### Crystals of space group Pmm2: density, formation energy and mean nearest-neighbour distance from calculation

Using VASP, the density, formation energy and mean nearest-neighbour distance of the 17 crystals of space group Pmm2 collected in this table were computed with LDA. Mean atomic masses were obtained from the formulas and are not outputs of the calculations.

```
crystal       density (g/cm³)  mean atomic mass (u)  formation energy (eV/atom)  mean nearest-neighbour distance (Å)
Al3Ga3Sb4As2              4.9                    77                      −0.183                                2.550
TiSnSO2                   5.2                    46                      −1.978                                2.099
Cd3HgTe2Se2               6.5                   119                      −0.363                                2.683
NaLiTa2O6                 6.7                    49                      −2.976                                1.992
Ba2HfTiO6                 7.5                    60                      −3.691                                2.124
LaNbPb2O6                 7.5                    74                      −2.495                                2.068
BaZrSnPbO6                7.8                    65                      −2.725                                2.173
ZrHf2TiO8                 8.3                    52                      −3.767                                1.990
ZrHf2NbO8                 8.8                    56                      −3.654                                2.053
Nb3AlNiMo3                8.9                    82                      −0.097                                2.526
TaNbSiC                   9.3                    78                      −0.205                                2.335
Hf2TiTaO8                 9.7                    59                      −3.551                                2.005
Ni3Pd                    10.4                    71                       0.092                                2.463
Nb3AlPtMo3               10.4                    99                      −0.258                                2.566
Cu3Au                    12.8                    97                       0.014                                2.541
ZnCd3Pt3Sn               13.6                   138                      −0.182                                2.757
PtRhMo2                  14.2                   122                      −0.321                                2.700
```

The smallest mean nearest-neighbour distance is found for ZrHf2TiO8 (1.990 Å), the largest mean nearest-neighbour distance for ZnCd3Pt3Sn (2.757 Å). There is a general tendency for the mean nearest-neighbour distance to be larger where the mean atomic mass is higher. This does not hold for Hf2TiTaO8 compared with TiSnSO2. With a higher mean atomic mass, 59 u versus 46 u, Hf2TiTaO8 nonetheless has a smaller mean nearest-neighbour distance, 2.005 Å versus 2.099 Å. These calculations do not establish that all of the crystals can be made, and some of them exist only on paper.